We calculate the lattice parameter a, formation energy and band gap of 6 crystals of space group P-6m2 that contain fluorine with LDA, running GPAW 26.7.0, and collect the results in this table.

```
crystal     a (Å)  formation energy (eV/atom)  band gap (eV)
ZrTiCl2F2  4.1492                      −2.095          0.000
ZnCdPF     4.0217                      −0.915          0.000
Zn2PF      3.9756                      −0.907          0.000
La2BrNF2   4.1276                      −2.959          1.562
Sc2BrNF2   3.6592                      −2.837          1.641
Y2BrNF2    3.8699                      −3.025          2.463
```

The band gap follows no steady trend as one element moves down its group: Sc2BrNF2 1.641 eV, Y2BrNF2 2.463 eV, La2BrNF2 1.562 eV. In most cases, a crystal whose band gap is larger has a lower formation energy.

Compare Sc2BrNF2 with La2BrNF2: Sc2BrNF2 has a larger band gap (1.641 eV against 1.562 eV), and still its formation energy is higher (−2.837 eV/atom against −2.959 eV/atom). Averaged over the 3 crystals that contain bromine, the band gap comes to 1.889 eV. The other crystals give a mean of 0.000 eV.